**Computed lattice parameter a and formation energy: crystals of space group P-31c**

We calculated the lattice parameter a and formation energy for 7 crystals of space group P-31c and collected the results in the table below. The method was PBE+U, and the program was VASP. Calculations like these did not tell us whether all of these crystals can actually be made. Some of them exist only on paper.

```
crystal,a (Å),formation energy (eV/atom)
ZnCrCuF6,5.27,-2.422
NaCaCrF6,5.50,-3.475
SrFePdF6,5.75,-2.688
MnAg5AsO6,5.71,-0.976
BaLiNiF6,5.30,-3.011
CaMnZnF6,5.45,-3.265
YCrTeO6,5.19,-2.549
```

We also compared the lattice parameter a with the formation energy, but in this table the two showed no clear relation. Of all the crystals, MnAg5AsO6 had the highest formation energy (-0.976 eV/atom), while NaCaCrF6 had the lowest (-3.475 eV/atom).